The table lists the density and mean nearest-neighbour distance of 19 crystals of space group R-3c, calculated with PBE in SIESTA.

```
crystal   density (g/cm³)  mean nearest-neighbour distance (Å)
LiNO3                2.28                                 1.46
ZnCO3                4.28                                 1.47
CaCO3                2.63                                 1.52
Al2O3                3.85                                 1.88
ScAlO3               4.09                                 1.93
ScCoO3               5.22                                 1.94
ZnWO3                9.06                                 2.03
Sc2O3                3.85                                 2.07
LaGaO3               6.93                                 2.09
Ca4PtO6              5.16                                 2.19
Lu2O3                9.42                                 2.20
Zr3O                 6.63                                 2.28
Ba4PtO6              7.04                                 2.34
AgAu2Sn3             9.92                                 2.86
K6Br4O               2.55                                 2.89
Rb6Br4O              3.33                                 3.03
Cs6Br4O              3.88                                 3.18
Cs4PbBr6             4.06                                 3.32
Cs4BaBr6             3.66                                 3.40
```

No clear trend connects the density with the mean nearest-neighbour distance here.